In the table that follows, 8 crystals of three elements are listed together with their mean nearest-neighbour distance and density of states near the Fermi level, as calculated with PBEsol in VASP 6.6.1.

| crystal | mean nearest-neighbour distance (Å) | DOS within 0.2 eV of the Fermi level (states/eV per atom) |
|---|---|---|
| SbTe2I (Pmma) | 2.888 | 0.32 |
| LaPd2Sb2 (P4/nmm) | 2.779 | 0.36 |
| SrAg4P2 (R-3m) | 2.657 | 0.12 |
| PtSiGe (I-4m2) | 2.562 | 0.47 |
| Al3NiRh (P3m1) | 2.473 | 0.39 |
| Ni2BiBr (P-4m2) | 2.434 | 0.58 |
| SbS2F (P4_2/mmc) | 2.391 | 0.76 |
| PtRhO4 (Cmmm) | 1.960 | 0.65 |

A tendency is seen for the mean nearest-neighbour distance to decrease as the density of states near the Fermi level increases: crystals with a higher density of states near the Fermi level mostly show a smaller mean nearest-neighbour distance. The tendency does not hold for SbTe2I and SrAg4P2. Here SbTe2I has the higher density of states near the Fermi level (0.32 states/eV per atom, against 0.12 states/eV per atom for SrAg4P2), but its mean nearest-neighbour distance, 2.888 Å, is larger than the 2.657 Å found for SrAg4P2.